### Calculated volume per atom and net spin moment per atom for crystals of three elements

This table gives the volume per atom and net spin moment per atom of 10 crystals of three elements. The values are results of calculations with LDA in the unnamed code. Unlike the other columns, the mean atomic mass requires no calculation. The formula determines it.

| crystal | structure | volume per atom (Å³) | mean atomic mass (u) | net moment per atom (μB) |
|---|---|---|---|---|
| CrPdPt2 | P4/mmm | 13.920 | 137.14 | 0.6 |
| FeCo2Ni | P4/mmm | 10.158 | 58.10 | 1.5 |
| CrPdO2 | C2/m | 10.340 | 47.60 | 0.0 |
| MnCu6O8 | Fm-3m | 9.194 | 37.61 | 0.2 |
| TiFe3Ge8 | C222 | 14.084 | 66.37 | 0.2 |
| MnNiS2 | Imma | 13.016 | 44.44 | 0.8 |
| FeCo5Pd2 | P3m1 | 11.330 | 70.42 | 1.4 |
| Cr2Pd3Pt3 | Fmmm | 13.848 | 126.06 | 0.6 |
| EuMg2Cu9 | P6_3/mmc | 13.679 | 64.37 | 0.6 |
| MnRhP4 | P2/m | 13.224 | 46.96 | 0.0 |

Of all entries, TiFe3Ge8 has the largest volume per atom (14.084 Å³). At the other end stands MnCu6O8, with 9.194 Å³. A trend is visible. Crystals with a larger volume per atom mostly show a higher mean atomic mass. MnNiS2 is an exception. Its volume per atom is larger than that of FeCo2Ni (13.016 Å³ against 10.158 Å³). Yet its mean atomic mass, 44.44 u, is lower than that of FeCo2Ni, 58.10 u. TiFe3Ge8 is a further exception. Its volume per atom is larger than that of Cr2Pd3Pt3, 14.084 Å³ against 13.848 Å³. Yet its mean atomic mass is lower, 66.37 u against 126.06 u. A similar volume per atom does not imply a similar mean atomic mass. For Cr2Pd3Pt3 the values are 13.848 Å³ and 126.06 u. For EuMg2Cu9 they are 13.679 Å³ and 64.37 u.